I ran PBEsol calculations in Quantum ESPRESSO for 9 elemental crystals, and the table gives the resulting product of resistivity and mean free path, elastic constant C33 and basal-plane Drude plasma energy.

| crystal | resistivity × mean free path (×10⁻¹⁶ Ω m²) | C33 (GPa) | basal-plane Drude plasma energy (eV) |
|---|---|---|---|
| Tc (hcp) | 4.80 | 588.67 | 7.7 |
| Os (hcp) | 5.52 | 886.88 | 8.1 |
| Re (hcp) | 5.84 | 712.15 | 7.1 |
| Co (hcp) | 6.08 | 461.58 | 6.3 |
| Sc (hcp) | 8.71 | 106.25 | 3.2 |
| Li (R-3m) | 9.61 | 28.98 | 6.5 |
| Ti (hcp) | 11.37 | 200.17 | 3.9 |
| Zr (hcp) | 12.49 | 172.75 | 4.0 |
| Hf (hcp) | 13.54 | 207.93 | 4.2 |

The elastic constant C33 ranged from 28.98 GPa for Li up to 886.88 GPa for Os. Crystals with a higher elastic constant C33 mostly had a higher basal-plane Drude plasma energy as well. This did not hold for Ti compared with Li. With a higher elastic constant C33 of 200.17 GPa against 28.98 GPa, Ti still had a lower basal-plane Drude plasma energy, 3.9 eV against 6.5 eV.